### Results for crystals of space group Amm2 that contain nitrogen: band gap and formation energy

In the table below are the band gap and formation energy of 13 crystals of space group Amm2 that contain nitrogen. These values were not taken from elsewhere but calculated by us with PBE+D3(BJ) in GPAW 26.7.0.

| crystal | band gap (eV) | formation energy (eV/atom) |
|---|---|---|
| MoSiN2F4 | 2.4 | −1.82 |
| Al2PN | 0.0 | −0.44 |
| InB5N6 | 0.6 | −0.52 |
| InB7N8 | 0.4 | −0.74 |
| VBiBr2N2 | 0.0 | 0.53 |
| ScB7N8 | 1.5 | −0.94 |
| Al3B3Sb2N4 | 0.0 | −0.06 |
| AlB5P3N3 | 0.0 | −0.15 |
| ScB5N6 | 1.0 | −0.80 |
| B2AsN | 0.0 | 0.11 |
| TiMoN2F4 | 1.7 | −1.91 |
| AlB7N8 | 2.2 | −1.06 |
| MoGeN2F4 | 2.6 | −1.44 |

There is a general tendency for the formation energy to be lower where the band gap is larger, even if not every crystal follows it. This tendency does not hold everywhere. MoGeN2F4 has a larger band gap than TiMoN2F4 (2.6 eV against 1.7 eV), yet its formation energy of −1.44 eV/atom is higher than the −1.91 eV/atom of TiMoN2F4. If we group together the 3 crystals that contain molybdenum, their mean band gap comes to 2.2 eV, while the other crystals average 0.6 eV.

The band gaps obtained with PBE+D3(BJ) generally fall short of measured values. Calculations of this kind do not show whether all of these crystals can actually be made, and some of them exist only on paper.